Summary of layer spacing and mean nearest-neighbour distance for sheets that contain bismuth

For 6 sheets that contain bismuth, the layer spacing and mean nearest-neighbour distance were calculated with r2SCAN+D4, using VASP, and are summarised in the table.

| crystal | form | layer spacing (Å) | mean nearest-neighbour distance (Å) |
|---|---|---|---|
| Bi2S3 | turned 180°, S over S | 10.32 | 2.7735 |
| Bi2Sb2Te3Se3 | 2 layers | 10.11 | 2.8964 |
| Bi3Se4 | 2 layers | 12.75 | 2.8998 |
| BiSbTe3 | 2 layers | 10.51 | 3.0591 |
| Bi2Te3 | 2 layers | 10.57 | 3.1000 |
| BiTeI | 4 layers | 7.10 | 3.1190 |

The mean nearest-neighbour distance and the layer spacing do not appear to be related in any clear way here.